**Point defects in crystals that contain silicon: change in volume per atom, maximum gap near the Fermi level and distance to the site's neighbours**

Below are PBEsol results for 10 point defects in crystals that contain silicon. The calculations were run in the unnamed plane-wave code and give the change in volume per atom, maximum gap near the Fermi level and distance to the site's neighbours of each crystal.

```
crystal    crystal structure                      defect  change in volume (%)  max. gap near the Fermi level (eV)  mean distance to neighbours (Å)
Al2SiGeO7                 Cm                     14.3% F                 30.71                                 3.2                           1.6126
SiGeO4                C222_1  Sb-doped, cell of 24 atoms                  7.28                                 2.2                           1.9834
K6Si2O7               P2_1/c   F-doped, cell of 30 atoms                  5.21                                 3.0                           1.7039
Si4SnC5                  R3m  Bi-doped, cell of 40 atoms                  2.88                                 0.9                           2.1743
ZrHfSi2O8                 Cm  Pd-doped, cell of 36 atoms                  2.53                                 1.8                           1.9684
Si2N2O                Cmc2_1  Se-doped, cell of 60 atoms                  1.11                                 4.5                           2.2204
SiGeSn2O8               Cmm2  Sb-doped, cell of 48 atoms                  1.00                                 1.1                           2.0417
ScInSi2O7                 C2  Cd-doped, cell of 44 atoms                  0.78                                 3.6                           2.3018
Si3Ge5Sn2                 C2  Ga-doped, cell of 30 atoms                  0.55                                 0.4                           2.4428
RuSi                   P2_13  Os-doped, cell of 32 atoms                  0.24                                 0.2                           2.6915
```

The distance to the site's neighbours of Os-doped RuSi is the largest in this set, at 2.6915 Å. At the other end, Al2SiGeO7 with 14.3% F has a distance to the site's neighbours of 1.6126 Å. Change in volume per atom and distance to the site's neighbours tend to move in opposite directions. Where the change in volume per atom is larger, the distance to the site's neighbours is usually smaller.

Sb-doped SiGeO4 and F-doped K6Si2O7 run against this trend. Sb-doped SiGeO4 has the larger change in volume per atom (7.28 % against 5.21 %). Yet its distance to the site's neighbours is larger, at 1.9834 Å against 1.7039 Å. 7 crystals in the table contain oxygen. Their mean distance to the site's neighbours is 1.9760 Å. The remaining crystals average 2.4362 Å.